Calculations with r2SCAN in VASP 6.6.1 gave the band gap and lattice parameter a of 12 crystals of space group P3 that contain oxygen, which are collected in the table.

| crystal | band gap (eV) | a (Å) |
|---|---|---|
| KNaTeO3 | 3.86 | 6.0466 |
| TiSi3O8 | 4.79 | 5.2059 |
| Si2SbAs3O14 | 3.24 | 4.8975 |
| RbKAl2Ge2O8 | 4.47 | 5.2989 |
| Si3CO8 | 6.33 | 4.6986 |
| WSi2GeO8 | 0.00 | 5.1637 |
| Si2GePbO8 | 2.44 | 5.2092 |
| HfSi2GeO8 | 5.22 | 5.2801 |
| Si3GeO8 | 5.45 | 5.0648 |
| Si3SnO8 | 4.17 | 5.1871 |
| HfTiSi2O8 | 4.70 | 5.6224 |
| ZrSi3O8 | 5.68 | 5.2803 |

No clear connection between the lattice parameter a and the band gap is apparent in these data. The largest band gap in the table is that of Si3CO8, at 6.33 eV, and the smallest is that of WSi2GeO8, at 0.00 eV. Although WSi2GeO8 and Si3SnO8 are close in lattice parameter a, at 5.1637 Å and 5.1871 Å, their band gap is 0.00 eV and 4.17 eV respectively. Not all of these crystals are known to be obtainable. Such calculations cannot decide this, and some exist only in calculation.